For 7 crystals of space group P2_13, the table gives the Grüneisen parameter, shear modulus and lattice parameter a as calculated with PBEsol in Quantum ESPRESSO.

```
crystal  Grüneisen parameter at 300 K  shear modulus (GPa)   a (Å)
ZrSO                            1.030                54.86  5.6770
AlPd                            1.963                71.89  4.8503
GaPd                            2.230                57.98  4.8775
TcSi                            1.690               113.74  4.7279
AlPt                            2.143                81.55  4.8641
HfSO                            1.018                61.51  5.6476
ReSi                            1.801               106.29  4.7576
```

The highest shear modulus in the table belongs to TcSi, the lowest shear modulus to ZrSO. A larger lattice parameter a is, for the most part, accompanied by a lower shear modulus. AlPt and AlPd go against this tendency: AlPt has the larger lattice parameter a of the two (4.8641 Å against 4.8503 Å), yet its shear modulus, 81.55 GPa, is higher than that of AlPd, 71.89 GPa. Although the lattice parameter a of GaPd (4.8775 Å) is close to that of AlPt (4.8641 Å), their shear moduli differ clearly, at 57.98 GPa and 81.55 GPa.